Using VASP 6.6.1 and PBEsol, I worked out the band gap, electron affinity and ionisation energy of 19 films with (010) faces that contain oxygen. The results are gathered in the table.

```
crystal,crystal structure,film,band gap (eV),electron affinity (eV),ionisation energy (eV)
GeSnO4(010),Cmmm,6.6 Å,1.3,6.383,7.721
SnO2(010),Pbca,4.8 Å,2.4,5.882,8.264
SiGeO4(010),Pmn2_1,8.7 Å,3.2,5.196,8.398
ZnCdO2(010),Cm,5.1 Å,1.1,4.794,5.875
NbAlO4(010),Pnc2,6.9 Å,2.8,4.761,7.571
ZrHfSeO3(010),–,"10 Å, Se at the surface",1.9,4.569,6.449
HfTiO4(010),Pc,4.9 Å,3.4,4.374,7.775
AlAsN2O(010),Cc,8.7 Å,2.1,4.282,6.401
Si2As2O(010),Cmc2_1,6.3 Å,1.0,4.100,5.119
MgZnO2(010),Pmc2_1,11.2 Å,1.7,3.489,5.204
Pb3C3S2O7(010),–,"8 Å, S at the surface",2.2,3.422,5.631
ScTaO4(010),P2/c,11.4 Å,4.0,3.072,7.030
Mg3Zn2O5(010),Immm,6.4 Å,2.4,2.772,5.172
Ba2LaNbO6(010),C2/m,6.1 Å,2.4,2.280,4.634
KLaC2O6(010),Cm,7.8 Å,4.2,2.193,6.371
Y2Hf2O7(010),C2/m,14.1 Å,3.6,2.095,5.675
HfO2(010),P2_12_12,5.1 Å,2.2,1.801,3.981
CaSc2ZrO6(010),P2_1/c,5.1 Å,3.4,1.738,5.168
LaYO3(010),P2_1/m,3.8 Å,3.2,1.454,4.666
```

If I sort the table by electron affinity, GeSnO4(010) comes out on top at 6.383 eV and LaYO3(010) at the bottom at 1.454 eV. The electron affinity and the ionisation energy largely move in step: the larger the one, the higher the other, as a rule. Si2As2O(010) and KLaC2O6(010) break the pattern. With 4.100 eV, Si2As2O(010) has the larger electron affinity (against 2.193 eV for KLaC2O6(010)), while its ionisation energy of 5.119 eV is lower than the 6.371 eV of KLaC2O6(010).